The following values of defect formation energy and maximum shift of a host atom were calculated for 9 point defects in crystals that contain platinum with PET-OMat-S, using UPET 0.3.1.

```
crystal	crystal structure	defect	defect formation energy (eV)	max. shift of a host atom (Å)
Ga2Pt	antifluorite	Pt interstitial, cell of 25 atoms	-0.5	0.09
PtIr	R-3m	Pt-on-Ir antisite, cell of 32 atoms	-0.3	0.03
PtIrMo6	Pm-3	Ir-on-Pt antisite, cell of 32 atoms	0.0	0.01
GaPt	P2_13	Ga-on-Pt antisite, cell of 32 atoms	0.4	0.15
Sc2MnPt9	P4/mmm	Pt vacancy (site 4 of 4), cell of 23 atoms	1.6	0.08
Al4CuPt	R-3m	C interstitial, cell of 25 atoms	2.3	0.59
SrGa2NiPt	P4/nmm	Sr interstitial, cell of 31 atoms	3.1	2.43
LaLuPt2Bi2	R3m	La-on-Pt antisite (next to 4 Bi, 1 La and 3 Lu), cell of 24 atoms	4.6	0.29
Pt	R-3m	Pt interstitial, +2.4% biaxial strain in the (111) plane, cell of 28 atoms	6.0	0.42
```

At 6.0 eV, the defect formation energy of the Pt interstitial in Pt is the highest in the set. That of the Pt interstitial in Ga2Pt, -0.5 eV, is the lowest. Crystals with a larger maximum shift of a host atom tend to have a higher defect formation energy. The tendency does not hold for the Pt interstitial in Ga2Pt and the Ir-on-Pt antisite in PtIrMo6. Although the Pt interstitial in Ga2Pt has the larger maximum shift of a host atom, 0.09 Å compared with 0.01 Å, its defect formation energy of -0.5 eV is lower than the 0.0 eV of the Ir-on-Pt antisite in PtIrMo6. All defects are neutral, and their energies refer to atoms exchanged with the pure elements.